Here we look at 7 lithium interstitials. For each one, the maximum gap near the Fermi level and defect formation energy were computed with PBEsol, using VASP 6.6.1, and the results are collected in the table.

| crystal | crystal structure | defect | max. gap near the Fermi level (eV) | defect formation energy (eV) |
|---|---|---|---|---|
| BaO2 | Immm | Li interstitial, −1.6% biaxial strain in the (100) plane, cell of 25 atoms | 2.2 | 1.185 |
| MgZnAl4O8 | F-43m | Li interstitial, cell of 29 atoms | 4.3 | 3.215 |
| ZrHfGeSnO8 | I-4 | Li interstitial, cell of 25 atoms | 2.9 | 0.621 |
| Na3SbO3 | I-43m | Li interstitial, cell of 29 atoms | 2.4 | 0.833 |
| BaF2 | fluorite | Li interstitial, cell of 25 atoms | 5.9 | 1.937 |
| AlInS3 | P6_3/mmc | Li interstitial, cell of 31 atoms | 1.1 | -0.405 |
| AlGaO3 | R3c | Li interstitial, cell of 41 atoms | 3.8 | 1.815 |

As a rough rule, crystals with a larger maximum gap near the Fermi level also tend to have a higher defect formation energy. Not every pair follows this rule. The Li interstitial in ZrHfGeSnO8 has a larger maximum gap near the Fermi level than the Li interstitial in BaO2 (2.9 eV against 2.2 eV), yet its defect formation energy is lower: 0.621 eV against 1.185 eV. Of all the crystals listed, the Li interstitial in BaF2 has the largest maximum gap near the Fermi level and the Li interstitial in AlInS3 the smallest maximum gap near the Fermi level, with 5.9 eV and 1.1 eV.

All defects are taken as neutral. Their energies refer to atoms exchanged with the pure elements.